**Crystals of four elements: calculated degrees of spin polarisation near the Fermi level**

The table lists the degrees of spin polarisation near the Fermi level of 17 crystals of four elements, calculated with r2SCAN+rVV10 in VASP. Before these calculations, the structures had been relaxed using r2SCAN. No calculation is needed for the mean atomic mass, which is determined by the formula.

| crystal | structure | mean atomic mass (u) | degree of spin polarisation (%) |
|---|---|---|---|
| LaTiAl2O6 | P4/mmm | 33.67 | 100.00 |
| Ca2ZrRuO6 | P4/mmm | 36.84 | 89.73 |
| Sr2TiCrO6 | Fm-3m | 37.11 | 100.00 |
| Sr2CrGeO6 | Fm-3m | 39.59 | 100.00 |
| Sr2NbRuO6 | I4/m | 46.52 | 99.83 |
| La2CrNiO6 | Fm-3m | 48.45 | 100.00 |
| V2IrRuO6 | R3 | 49.12 | 100.00 |
| Sr2HfCrO6 | Fm-3m | 50.17 | 100.00 |
| Ba2ZrRuO6 | P4/mmm | 56.29 | 82.70 |
| MnFeCo3Ni3 | P-4m2 | 57.96 | 47.17 |
| Ba2TaFeO6 | P4/mmm | 60.74 | 71.00 |
| FeRuBi2O6 | C2/m | 67.09 | 86.94 |
| Al4CoPtRh2 | Cmmm | 70.97 | 41.28 |
| Al4CoPtRh2 | P4/mmm | 70.97 | 34.27 |
| TaRuPb2O6 | P4/mmm | 79.24 | 93.55 |
| CrNiPdPt | P2/m | 103.05 | 23.34 |
| FeNiPdPt | P2/m | 104.01 | 57.88 |

Crystals with a higher mean atomic mass generally have a lower degree of spin polarisation near the Fermi level, though not without exception. The tendency does not hold for Sr2HfCrO6 and Ca2ZrRuO6. Although Sr2HfCrO6 has a higher mean atomic mass (50.17 u, against 36.84 u for Ca2ZrRuO6), its degree of spin polarisation near the Fermi level of 100.00 % is higher than the 89.73 % of Ca2ZrRuO6. The same departure is seen for TaRuPb2O6 relative to MnFeCo3Ni3, where TaRuPb2O6 has the higher mean atomic mass (79.24 u against 57.96 u) and yet a degree of spin polarisation near the Fermi level that is higher (93.55 % versus 47.17 %). Among the 12 crystals that contain oxygen, the degree of spin polarisation near the Fermi level averages 93.65 %. Among the remaining crystals it averages 40.79 %. A similar mean atomic mass does not guarantee a similar degree of spin polarisation near the Fermi level: CrNiPdPt and FeNiPdPt have a mean atomic mass of 103.05 u and 104.01 u, but a degree of spin polarisation near the Fermi level of 23.34 % and 57.88 %.